# Crystals that contain sulfur: calculated effective hole mass and volume per atom

For 13 crystals that contain sulfur, the effective hole mass and volume per atom were determined by calculation. The method was vdW-DF-cx and the code was SIESTA 5.4.2.

| crystal | structure | hole mass (mₑ) | volume per atom (Å³) |
|---|---|---|---|
| Ba2S3 | I4_1md | 1.2 | 28.093 |
| CsYHgS3 | Cmcm | 0.6 | 27.511 |
| GaIn3Se3S | P3m1 | 0.1 | 27.498 |
| Na5InSe2S2 | P2_1 | 0.6 | 25.186 |
| MnCdS2 | Cm | 0.3 | 23.233 |
| AlAgSeS | I2_12_12_1 | 1.0 | 22.901 |
| Zn5TeSeS3 | C222 | 0.4 | 22.283 |
| Be3CdTe2S2 | R3m | 0.4 | 21.043 |
| GeSnS4 | P-3m1 | 0.6 | 20.967 |
| ZrS2 | P4_2/nmc | 0.4 | 20.329 |
| WSeS | Cm | 0.8 | 19.146 |
| WSeS | P-6m2 | 0.7 | 18.949 |
| Mo2SeS3 | P3m1 | 0.8 | 18.284 |

For the crystals listed, knowledge of the volume per atom gives little indication of the effective hole mass. The effective hole mass is largest for Ba2S3, at 1.2 mₑ, and smallest for GaIn3Se3S, at 0.1 mₑ. For MnCdS2 and AlAgSeS, the volume per atom differs only slightly (23.233 Å³ versus 22.901 Å³), while the effective hole mass differs clearly (0.3 mₑ versus 1.0 mₑ).